This data set lists the defect formation energy, maximum shift of a host atom and outward shift of the neighbours of 12 point defects in crystals that contain oxygen, all calculated with r2SCAN+rVV10 in the unnamed plane-wave code.

```
crystal     crystal structure                                                     defect  defect formation energy (eV)  max. shift of a host atom (Å)  mean outward shift of neighbours (Å)
MgO                 rock salt                                O vacancy, cell of 53 atoms                           1.5                           0.01                                 0.011
Zr2HfTiO8                C222                        Hf-on-Zr antisite, cell of 36 atoms                          −0.2                           0.02                                −0.013
CaNi3O4                 Pm-3n                               Ca vacancy, cell of 31 atoms                           6.7                           0.06                                 0.011
Ba2ZrTiO6               Fm-3m                               Ba vacancy, cell of 39 atoms                          10.1                           0.07                                 0.072
Ti3O                    P-31c                               Ti vacancy, cell of 47 atoms                           3.1                           0.10                                 0.078
Na2O             antifluorite                               Na vacancy, cell of 47 atoms                           0.7                           0.21                                 0.173
ScAlGaInO6                 R3                        Al-on-In antisite, cell of 40 atoms                          −3.1                           0.23                                −0.166
Mn2O3                    Ia-3                                O vacancy, cell of 39 atoms                           3.8                           0.23                                −0.035
Cu2SO4                   Fddd                                O vacancy, cell of 27 atoms                           2.9                           0.28                                −0.279
WO3                    P6/mmm                                W vacancy, cell of 23 atoms                          17.2                           0.67                                −0.215
CaCl2O4                     –                        Cl vacancy, sheet, cell of 27 atoms                           1.0                           0.67                                −0.376
GaInCu2O4                Pmma  O vacancy (next to 1 Cu, 2 Ga and 1 In), cell of 31 atoms                           4.1                           0.80                                −0.082
```

There is a tendency, with some exceptions, for the outward shift of the neighbours to be smaller in crystals where the maximum shift of a host atom is larger. Not every pair follows the trend. The Na vacancy in Na2O, whose maximum shift of a host atom is larger than that of the Hf-on-Zr antisite in Zr2HfTiO8 (0.21 Å versus 0.02 Å), has an outward shift of the neighbours of 0.173 Å, which is larger than the −0.013 Å found for the Hf-on-Zr antisite in Zr2HfTiO8. Another case is the O vacancy in GaInCu2O4, whose maximum shift of a host atom of 0.80 Å is larger than the 0.28 Å of the O vacancy in Cu2SO4, while its outward shift of the neighbours, −0.082 Å, is larger than the −0.279 Å of the O vacancy in Cu2SO4. Of all crystals in the table, the O vacancy in GaInCu2O4 has the largest maximum shift of a host atom (0.80 Å) and the O vacancy in MgO the smallest (0.01 Å). Averaged over the 3 crystals that contain titanium, the maximum shift of a host atom is 0.06 Å. For the remaining crystals the mean is 0.35 Å.

Each defect here is neutral, and its energy is taken relative to the pure elements, with which atoms are exchanged.